For 9 crystals of space group P4/mmm, the formation energy, volume per atom and density of states near the Fermi level were calculated with PBEsol in VASP 6.6.1. The results follow. The mean atomic mass follows directly from each formula and is not a calculated quantity. Calculations of this kind do not show whether all of these crystals can be made. Some exist only on paper.

| crystal | formation energy (eV/atom) | volume per atom (Å³) | DOS within 0.2 eV of the Fermi level (states/eV per atom) | mean atomic mass (u) |
|---|---|---|---|---|
| Sr5AlAg4 | -0.1878 | 28.63 | 0.820 | 90 |
| YTi2S4I | -1.3743 | 24.52 | 0.485 | 55 |
| ScAl2InAs4 | -0.4051 | 19.87 | 0.308 | 64 |
| HfTa2NbMo4 | -0.1240 | 16.60 | 0.904 | 127 |
| La2Ti2SeO5 | -2.8980 | 14.08 | 0.365 | 53 |
| FeRu6Sb | 0.1837 | 13.71 | 1.107 | 98 |
| YSc2AlO6 | -2.4826 | 12.63 | 0.787 | 30 |
| LaYTi2O6 | -3.2229 | 11.63 | 0.393 | 42 |
| Al2Fe6C | -0.2214 | 10.77 | 0.847 | 45 |

The highest density of states near the Fermi level in the table belongs to FeRu6Sb (1.107 states/eV per atom), the lowest to ScAl2InAs4 (0.308 states/eV per atom). Crystals with a higher density of states near the Fermi level tend to have a higher formation energy as well.

Compare YSc2AlO6 and ScAl2InAs4. The density of states near the Fermi level is higher for YSc2AlO6 (0.787 states/eV per atom) than for ScAl2InAs4 (0.308 states/eV per atom), while the formation energy is lower for YSc2AlO6 (-2.4826 eV/atom) than for ScAl2InAs4 (-0.4051 eV/atom). The 3 crystals that contain titanium have a mean density of states near the Fermi level of 0.414 states/eV per atom, against 0.795 states/eV per atom for the others.